We calculate the band gaps of 7 crystals that contain arsenic with G0W0@PBE, running VASP 6.6.1, and collect the results in this table. All structures use geometries that r2SCAN relaxed beforehand. The mean atomic mass column needs only the formula of each crystal, not a calculation.

```json
[
  {"crystal": "Ca3AsBr3", "structure": "Pm-3m", "mean atomic mass (u)": 62.1, "band gap (eV)": 3.169},
  {"crystal": "Bi3AsSe3", "structure": "R3m", "mean atomic mass (u)": 134.1, "band gap (eV)": 1.704},
  {"crystal": "Al3Ga3SbAs3P2", "structure": "Cm", "mean atomic mass (u)": 58.2, "band gap (eV)": 1.463},
  {"crystal": "Li3As", "structure": "P6_3/mmc", "mean atomic mass (u)": 23.9, "band gap (eV)": 1.334},
  {"crystal": "B2SbAs", "structure": "P-4m2", "mean atomic mass (u)": 54.6, "band gap (eV)": 1.288},
  {"crystal": "Tl3AsSe3", "structure": "R3m", "mean atomic mass (u)": 132.1, "band gap (eV)": 1.223},
  {"crystal": "OsAs2", "structure": "Pnnm", "mean atomic mass (u)": 113.4, "band gap (eV)": 0.977}
]
```

OsAs2 shows the smallest band gap (0.977 eV), while Ca3AsBr3 shows the largest (3.169 eV). Across these crystals, the mean atomic mass and the band gap do not relate in any obvious pattern.